# Calculated density and volume per atom: crystals with the diamond structure

In VASP, we ran BLYP calculations on 11 crystals with the diamond structure. The table holds the resulting density and volume per atom. BLYP usually gives volumes slightly larger than measured, and so densities slightly too low.

| crystal | density (g/cm³) | volume per atom (Å³) |
|---|---|---|
| V | 4.3 | 19.90 |
| Si | 2.2 | 21.21 |
| Ru | 7.9 | 21.31 |
| Ge | 4.7 | 25.60 |
| W | 11.7 | 26.05 |
| Nb | 5.6 | 27.60 |
| Zn | 3.9 | 27.96 |
| Al | 1.5 | 29.20 |
| Se | 3.8 | 34.28 |
| In | 4.5 | 42.55 |
| Pb | 7.3 | 47.40 |

The largest volume per atom in the table belongs to Pb and the smallest volume per atom to V. The density and the volume per atom vary here without any evident relation to each other. In these units the relation is simple. Density in g/cm³ equals 1.6605 times the mean atomic mass in u divided by the volume per atom in Å³.